### Calculated minimum direct gaps for crystals of space group P3m1

We take 7 crystals of space group P3m1 and compare their minimum direct gaps, calculated with r2SCAN using GPAW 26.7.0. The crystal structures were relaxed beforehand with PBEsol, a different method from the one used here. Unlike the other columns, the mean atomic mass is fixed by the formula rather than calculated.

```
crystal,minimum direct gap (eV),mean atomic mass (u)
ScAl2N3,3.552,23.5
ScAlP2,2.140,33.5
Al3AsP2,2.902,36.3
Al2Ga3InN6,1.260,38.5
Al2Ga3InP6,1.674,47.0
Al2Ga3InAs6,0.718,69.0
Al2Ga3InSb6,0.335,92.4
```

Crystals with a higher mean atomic mass tend to have a smaller minimum direct gap, though not in every case. Take Al3AsP2 and ScAlP2: the mean atomic mass is higher for Al3AsP2 (36.3 u against 33.5 u), but the minimum direct gap is larger (2.902 eV against 2.140 eV). Here only one element changes, down a group, but the minimum direct gap neither rises nor falls all the way: Al2Ga3InN6 1.260 eV, Al2Ga3InP6 1.674 eV, Al2Ga3InAs6 0.718 eV, Al2Ga3InSb6 0.335 eV.